## On the density of states near the Fermi level and surface energy of films with (110) faces that contain tin

In the table that follows, 11 films with (110) faces that contain tin are listed together with their density of states near the Fermi level and surface energy. These values were not measured but calculated, with PBEsol in VASP 6.6.1.

```
crystal,crystal structure,film,DOS within 0.2 eV of the Fermi level (states/eV per atom),surface energy (J/m²)
Ti2HgSn(110),Pmmm,4.8 Å,1.289,1.2
ZnCo2Sn(110),P4/mmm,4.3 Å,1.373,1.3
Ni3Sn2Sb2(110),C2/m,11.4 Å,0.479,1.0
Ni3Sn4(110),C2/m,11.4 Å,0.602,1.3
Li2AuSn(110),F-43m,9.1 Å,0.349,0.8
CdSnSe2(110),P4/mmm,5.8 Å,0.253,0.3
Cu2AuSn3(110),C2/m,8.2 Å,0.465,0.9
LiAg2Sn(110),Heusler,9.3 Å,0.285,0.7
LuAuSn(110),half-Heusler,9.3 Å,0.450,1.4
Fe3Sn(110),Fm-3m,4.2 Å,0.916,1.6
AuSn4(110),Ccce,8.6 Å,0.459,0.5
```

The highest surface energy in the table was that of Fe3Sn(110), 1.6 J/m², and the lowest was that of CdSnSe2(110), 0.3 J/m². The surface energy and the density of states near the Fermi level went largely together: a higher surface energy usually came with a higher density of states near the Fermi level. One exception was LuAuSn(110): its surface energy was higher than that of Ti2HgSn(110) (1.4 J/m² against 1.2 J/m²), yet its density of states near the Fermi level, 0.450 states/eV per atom, was lower than the 1.289 states/eV per atom of Ti2HgSn(110).